# Summary of volume per atom, density of states near the Fermi level and density for crystals of space group I4_1/amd

The following table contains calculated values of the volume per atom, density of states near the Fermi level and density for 7 crystals of space group I4_1/amd. The calculations were performed in VASP 6.6.1 with r2SCAN+rVV10. The mean atomic mass is not a calculated result. It follows directly from the chemical formula.

| crystal | mean atomic mass (u) | volume per atom (Å³) | DOS within 0.2 eV of the Fermi level (states/eV per atom) | density (g/cm³) |
|---|---|---|---|---|
| IrO2 | 75 | 12.2 | 0.58 | 10.20 |
| Ge | 73 | 18.4 | 0.36 | 6.55 |
| RuO2 | 44 | 11.9 | 0.62 | 6.17 |
| NiO2 | 30 | 9.7 | 0.57 | 5.15 |
| Sn | 119 | 27.1 | 0.43 | 7.26 |
| In | 115 | 26.8 | 0.52 | 7.11 |
| Si | 28 | 15.2 | 0.33 | 3.07 |

A tendency is apparent: where the mean atomic mass is higher, the density is usually higher as well. One exception is Sn, compared with IrO2. Although the mean atomic mass of Sn is higher (119 u against 75 u), its density (7.26 g/cm³) is lower than that of IrO2 (10.20 g/cm³). Density is mean atomic mass over volume per atom, so Sn can be less dense than IrO2 while having heavier atoms. Its volume per atom of 27.1 Å³, against 12.2 Å³ for IrO2, explains the difference. The highest density in the table belongs to IrO2 (10.20 g/cm³). The lowest belongs to Si (3.07 g/cm³).